### On the maximum atomic spin moments of crystals that contain ruthenium

Collected below are the maximum atomic spin moments of 15 crystals that contain ruthenium, obtained from LDA calculations carried out with Quantum ESPRESSO. Strictly speaking, the mean atomic mass is not an outcome of the calculations but a consequence of the composition given by the formula. These results do not settle whether every crystal in the list can be made, and some of them have been described only on paper.

| crystal | structure | mean atomic mass (u) | max. spin moment of an atom (μB) |
|---|---|---|---|
| La2MnRuO6 | Fm-3m | 52.98 | 2.223 |
| CoNi4Pt2Ru | Pmmm | 98.12 | 1.688 |
| La2CoRuO6 | Fm-3m | 53.38 | 1.473 |
| AlCo2Ru | Heusler | 61.48 | 1.391 |
| CoIrRu | P3m1 | 117.41 | 1.244 |
| Co2RuSi | Heusler | 61.76 | 1.219 |
| Sr2RuPbO6 | I4/m | 57.95 | 1.131 |
| Sr2RuSnO6 | I4/m | 49.10 | 1.028 |
| Ba2AlRuO6 | Fm-3m | 49.87 | 0.999 |
| BaCaAlRuO6 | F-43m | 40.15 | 0.682 |
| Sr2CaRu3O9 | Cmmm | 44.17 | 0.622 |
| BaSrRu2O6 | Imm2 | 52.31 | 0.508 |
| SrRuO3 | I4/mcm | 47.34 | 0.501 |
| Ca2AlRuO6 | Fm-3m | 30.42 | 0.244 |
| TiRuCN | P4/mmm | 43.74 | 0.000 |

The table shows a general tendency for the maximum atomic spin moment to rise with the mean atomic mass, even if individual crystals depart from it. Counter to this trend, the mean atomic mass of CoIrRu (117.41 u) is higher than that of La2MnRuO6 (52.98 u), and yet the maximum atomic spin moment of CoIrRu (1.244 μB) is smaller than that of La2MnRuO6 (2.223 μB).